Net spin moments per atom for a set of crystals that contain cobalt

Calculated net spin moments per atom are given for 18 crystals that contain cobalt, using HSE06 as implemented in the unnamed code. The structures used here come from relaxations with PBEsol. No calculation enters the mean atomic mass, which is fixed by the formula.

```
crystal         structure  mean atomic mass (u)  net moment per atom (μB)
CdCoTeSe               Cm                  94.5                      0.00
ZnCoTe2             P-4m2                  94.9                      0.00
Mn5CoSn6             Immm                  87.2                      1.55
Nb3Co4Ag             R-3m                  77.8                      0.55
Al2CoO4            spinel                  25.3                      0.00
GaCo3Ge2           P6/mmm                  65.3                      0.21
Mn4Co4CN           P4/mmm                  48.2                      2.08
CoNiPd2Pt2           P4mm                 120.1                      0.78
Al2Co3GeO8           Imm2                  30.8                      0.21
FeCo3          Cu3Au type                  58.2                      2.18
FeCo2Si           Heusler                  50.4                      1.50
Ba2CoCu2SeSO2        Cmmm                  67.1                      0.33
Co4Ni4CN           P4/mmm                  49.7                      0.97
ZnFeCo2           Heusler                  59.8                      1.55
Ba2CoCu2Se2O2      I4/mmm                  72.3                      0.33
CdCo3O4                Pm                  44.2                      1.12
AlCo3Ni4             P2/m                  54.8                      1.05
Cd3CoO4                Pm                  57.5                      0.00
```

Within this table, mean atomic mass gives little indication of net spin moment per atom. With a mean atomic mass of 58.2 u, FeCo3 is close to Cd3CoO4 (57.5 u). Their net spin moments per atom, however, are 2.18 μB and 0.00 μB. Calculations of this kind do not show whether all of these crystals can be made, and some exist only on paper.